The table lists maximum atomic spin moment and maximum gap near the Fermi level for 16 point defects in crystals that contain nitrogen. I calculated all values with TASK in VASP. The geometries come from an earlier r2SCAN relaxation.

```
crystal,crystal structure,defect,max. spin moment of an atom (μB),max. gap near the Fermi level (eV)
SiGe5N8,Pm,"Ge vacancy (site 3 of 5), cell of 27 atoms",0.7,1.91
SiGeN2O,Cc,25% Ga,0.3,4.80
CuBC4N4,P-43m,"Al-doped, cell of 40 atoms",0.2,2.49
Mg3MoN4,Pmn2_1,"Ga-doped, cell of 32 atoms",0.3,3.44
ZnN6,C2,"Ag interstitial, cell of 29 atoms",0.2,1.85
Ge3N4,P31c,"Nb-doped, cell of 28 atoms",0.8,2.53
CdSiN2,Pna2_1,"C-doped, cell of 32 atoms",0.3,1.50
SiGe3Sn2N8,R3m,"Ge vacancy, cell of 27 atoms",0.6,0.77
AlN,zinc blende,"Mn-doped, cell of 54 atoms",3.8,2.64
MgSiN2,Pna2_1,"B-doped, cell of 32 atoms",0.3,5.53
BeSiN2,Pna2_1,"In-doped, cell of 32 atoms",0.2,6.05
SiGe4SnN8,I-4,"Al-doped, cell of 28 atoms",0.1,2.87
MgCN2,P6_3/mmc,"Au-doped, cell of 72 atoms",0.4,2.56
Mg3BN3,P4/mmm,"Ge-doped, cell of 56 atoms",0.1,1.08
Si3N4,P31c,"In-doped, cell of 28 atoms",0.2,5.38
GaN,zinc blende,"V-doped, cell of 32 atoms",2.0,2.03
```

Of all entries, In-doped BeSiN2 has the largest maximum gap near the Fermi level (6.05 eV) and the Ge vacancy in SiGe3Sn2N8 the smallest (0.77 eV). The maximum gap near the Fermi level and the maximum atomic spin moment show no clear connection here.